We look at the distance to the site's neighbours and density of states near the Fermi level of 14 point defects in crystals that contain thorium. The numbers are calculated, not measured. The method is PBEsol, and the program is the unnamed code.

| crystal | crystal structure | defect | mean distance to neighbours (Å) | DOS within 0.4 eV of the Fermi level (states/eV per atom) |
|---|---|---|---|---|
| Th3Y | Cu3Au type | La-doped, cell of 32 atoms | 3.5427 | 1.58 |
| ThTc2Si2 | I4/mmm | Sr-doped, +1.6% biaxial strain in the (001) plane, cell of 25 atoms | 3.2956 | 0.86 |
| Th3In5 | Cmcm | Pb-doped, cell of 32 atoms | 3.2693 | 0.56 |
| ThPt2 | cubic Laves | Sr-doped, cell of 24 atoms | 3.2490 | 0.68 |
| ThGe2 | Cmmm | 10% Ba | 3.2173 | 0.43 |
| Th3Tl5 | Cmcm | Au-doped, cell of 32 atoms | 3.2154 | 0.63 |
| ThSi2 | I4_1/amd | 10% La | 3.1524 | 0.67 |
| ThIr2 | cubic Laves | Ta-doped, cell of 24 atoms | 3.1044 | 0.88 |
| ThGaIr | P-62m | Ru-doped, cell of 27 atoms | 2.8912 | 0.63 |
| ThNi2Ge2 | I4/mmm | Sb-doped, +0.75% biaxial strain in the (001) plane, cell of 25 atoms | 2.5848 | 0.57 |
| ThCoSi3 | I4mm | Al-doped, cell of 25 atoms | 2.3458 | 0.40 |
| ThAl4C4 | I4/m | Hg-doped, cell of 27 atoms | 2.2948 | 0.28 |
| ThNi2B2C | I4/mmm | Fe-doped, cell of 30 atoms | 2.0417 | 0.49 |
| Th3B2C3 | P2/m | Ga-doped, cell of 32 atoms | 1.9192 | 0.41 |

A larger distance to the site's neighbours usually means a higher density of states near the Fermi level in this table. The link is a tendency, not an exact one. One exception is Pb-doped Th3In5 against Ta-doped ThIr2. Pb-doped Th3In5 has the larger distance to the site's neighbours (3.2693 Å against 3.1044 Å). Yet its density of states near the Fermi level is lower: 0.56 states/eV per atom against 0.88 states/eV per atom.

The range of the distance to the site's neighbours runs from 1.9192 Å for Ga-doped Th3B2C3 to 3.5427 Å for La-doped Th3Y. Split the table into two groups. The 3 crystals that contain carbon average 2.0852 Å in distance to the site's neighbours. The rest average 3.0789 Å.